This brief covers 13 crystals that contain tin. The band gaps in the table come from my PBE+D3 calculations in CP2K. Structures had been relaxed with PBE prior to these runs. The column for mean atomic mass is derived from each formula, not computed.

| crystal | structure | band gap (eV) | mean atomic mass (u) |
|---|---|---|---|
| Mg3Sn2O5 | Immm | 0.000 | 39.03 |
| SrSnO3 | Pnma | 1.643 | 50.87 |
| Cu2HgSnS4 | I-4 | 0.000 | 71.83 |
| Ge5Sn | P3m1 | 0.000 | 80.31 |
| SnO2 | I4/m | 1.564 | 50.24 |
| CuAg5Sn2 | Pmm2 | 0.000 | 105.04 |
| Sn5Bi3 | R3m | 0.000 | 152.56 |
| Sn4Se5S3 | Cm | 0.395 | 80.49 |
| SnSiO4 | P-42_1m | 1.614 | 35.13 |
| Cu3Sn | P6_3/mmc | 0.000 | 77.34 |
| SiGeSn2O8 | P3 | 2.604 | 38.84 |
| SnSiO4 | I4_1/a | 1.738 | 35.13 |
| MgZn2SnO4 | P-42m | 0.702 | 42.22 |

On the whole, a larger band gap mostly comes with a lower mean atomic mass here. Sn4Se5S3 and Mg3Sn2O5 do not fit the tendency. With 0.395 eV against 0.000 eV, Sn4Se5S3 has the larger band gap, while its mean atomic mass of 80.49 u is higher than the 39.03 u of Mg3Sn2O5. Averaged over the 3 crystals that contain silicon, the band gap is 1.985 eV, against 0.430 eV for the rest.

I cannot tell from these calculations whether all the crystals listed can be made. Some of them exist only on paper.